### Maximum zone-centre phonon frequency without LO shift, formation energy and density across crystals that contain tantalum

The table lists 10 crystals that contain tantalum with their maximum zone-centre phonon frequency without LO shift, formation energy and density. I calculated all values with r2SCAN in the unnamed plane-wave code.

```
crystal,structure,"max. phonon at Γ, no LO shift (cm⁻¹)",formation energy (eV/atom),density (g/cm³)
Ta2B,CdI2 type,646,-0.426,14.2
YTaO4,P-4m2,677,-3.327,8.1
TiTaNb2C4,P4/mmm,604,-0.826,8.8
TaZn2,cubic Laves,338,-0.151,11.9
KLiTa2O6,R3,950,-2.876,6.8
Ta3SiGe4,P-43m,301,0.853,7.4
Ba2LaTaO6,C2/m,784,-3.377,7.1
YTaC2,R-3m,687,-0.696,9.3
Ta4GeC3,P-43m,671,0.007,10.7
ZrTi2TaN4,P4mm,616,-1.676,8.4
```

The formation energy and the maximum zone-centre phonon frequency without LO shift tend to move in opposite directions in this table. I note an exception in Ta4GeC3 and TiTaNb2C4. The formation energy is 0.007 eV/atom for Ta4GeC3 and -0.826 eV/atom for TiTaNb2C4, and the maximum zone-centre phonon frequency without LO shift is 671 cm⁻¹ and 604 cm⁻¹, so the maximum zone-centre phonon frequency without LO shift of Ta4GeC3 is higher. The maximum zone-centre phonon frequency without LO shift is highest for KLiTa2O6 and lowest for Ta3SiGe4, at 950 cm⁻¹ and 301 cm⁻¹ respectively. The 3 crystals that contain oxygen have a mean maximum zone-centre phonon frequency without LO shift of 804 cm⁻¹. The others average 552 cm⁻¹.